### Computed volume per atom and density of states near the Fermi level for selected crystals of space group P-62m

Using GPAW 26.7.0 with PBEsol, the volume per atom and density of states near the Fermi level were calculated for each of 17 crystals of space group P-62m, and the table records the results.

```
crystal	volume per atom (Å³)	DOS within 0.2 eV of the Fermi level (states/eV per atom)
NiRu2	12.46	1.151
ZnNiAg	13.89	0.433
Pd2Ge	14.75	0.239
Pt2Ge	15.21	0.224
Zr3Cu4Ge2	15.51	0.365
Ga2InTl3C3	18.77	0.251
ZrRuAs	16.07	0.640
Ta2NbP3	15.54	0.168
Li5Mg	20.20	0.468
Ti6SiGe2	15.69	0.546
LaFeGe	20.72	0.933
Mg2Ge	19.86	0.239
Ni6BAs2	10.73	0.260
FeMoB	10.17	0.548
CaAgGe	20.74	0.495
VCoSi	11.79	1.137
ZrGaNi	15.28	0.404
```

The highest density of states near the Fermi level in the table belonged to NiRu2, at 1.151 states/eV per atom, while Ta2NbP3 had the lowest density of states near the Fermi level, at 0.168 states/eV per atom. We found no clear connection between volume per atom and density of states near the Fermi level among these crystals.